### Values of mean nearest-neighbour distance, density and minimum direct gap for crystals of three elements

Values of mean nearest-neighbour distance, density and minimum direct gap are given for 11 crystals of three elements. They were obtained from PBEsol calculations run in VASP. The column of mean atomic mass is obtained directly from the composition.

```
crystal	structure	mean nearest-neighbour distance (Å)	mean atomic mass (u)	density (g/cm³)	minimum direct gap (eV)
K3As5O9	P31m	1.91	37.4	3.11	2.98
LiBeN	P2_1/c	1.77	10.0	1.98	2.82
BaGe2O5	P-1	1.90	45.3	6.09	2.36
HfSi2N4	Cc	1.76	41.5	6.51	2.01
Cs3AuTe	P6_3/mmc	3.67	144.7	3.97	2.00
Al5GaP6	Pmm2	2.37	32.5	2.65	1.43
Mg2Cd3Se5	I-4m2	2.60	78.1	4.74	1.19
Ca2In2O5	C2/c	2.15	43.3	5.28	1.03
Ag5AsS4	Cmc2_1	2.40	74.3	6.29	0.69
Si2GeC	I-42d	2.04	35.2	3.94	0.40
Sc3C2Cl	P-3m1	2.33	32.4	3.68	0.38
```

A higher mean atomic mass mostly goes with a higher density in these crystals. Counter to this, Cs3AuTe combines a higher mean atomic mass than HfSi2N4 (144.7 u against 41.5 u) with a lower density (3.97 g/cm³ against 6.51 g/cm³). Although its atoms are heavier, Cs3AuTe is less dense than HfSi2N4. The reason is the volume per atom, which is 60.6 Å³ for Cs3AuTe and 10.6 Å³ for HfSi2N4. HfSi2N4 has the highest density in the table, 6.51 g/cm³. The lowest is that of LiBeN, 1.98 g/cm³.